Here are Fermi velocity and lattice parameter b for 6 crystals of space group Pmm2 that contain carbon. None of these are measured. They were calculated with PBEsol in CP2K 2026.2.

```
crystal  mean Fermi velocity (×10⁵ m/s)  b (Å)
TaCrCN                            3.166  2.858
NbWC2                             3.667  2.961
VWC2                              3.065  2.854
TaWC2                             3.717  2.956
TiWC2                             2.676  2.929
TaNbCN                            3.836  2.993
```

Compare lattice parameter b and Fermi velocity. In most cases, the crystal with the larger lattice parameter b also has the higher Fermi velocity. Compare NbWC2 with TaWC2. NbWC2 has the larger lattice parameter b: 2.961 Å against 2.956 Å. Its Fermi velocity is lower, though: 3.667 ×10⁵ m/s against 3.717 ×10⁵ m/s. In the series VWC2 2.854 Å, NbWC2 2.961 Å, TaWC2 2.956 Å, one element moves down its group. The lattice parameter b neither rises nor falls throughout. The lattice parameter b ranges from 2.854 Å for VWC2 to 2.993 Å for TaNbCN.